This table covers 10 crystals that contain sodium. For each it gives electronic permittivity and band gap, as calculated with r2SCAN using the unnamed code. The structures were relaxed with PBEsol before these calculations.

| crystal | electronic relative permittivity | band gap (eV) |
|---|---|---|
| NaAgCl2 (Pmmn) | 3.3 | 2.82 |
| NaAgCl2 (P4/mmm) | 3.5 | 1.93 |
| Na4AgBr2Cl3 (Immm) | 2.9 | 3.41 |
| NaCl (rock salt) | 2.4 | 5.98 |
| Na2Li2AgBr2Cl3 (Imm2) | 3.1 | 3.63 |
| NaLiAg2Cl4 (Pmm2) | 3.5 | 2.64 |
| NaAgCl2 (Pmmm) | 3.4 | 2.47 |
| Na2BrF (R-3m) | 2.4 | 3.75 |
| Na2ClF (R-3m) | 2.2 | 5.00 |
| Na2IF (R-3m) | 2.8 | 2.38 |

In general, the larger the band gap, the lower the electronic permittivity. This does not hold for NaAgCl2 (Pmmn) and Na2IF. NaAgCl2 (Pmmn) has the larger band gap of the two, 2.82 eV against 2.38 eV. Its electronic permittivity of 3.3 is higher than the 2.8 of Na2IF.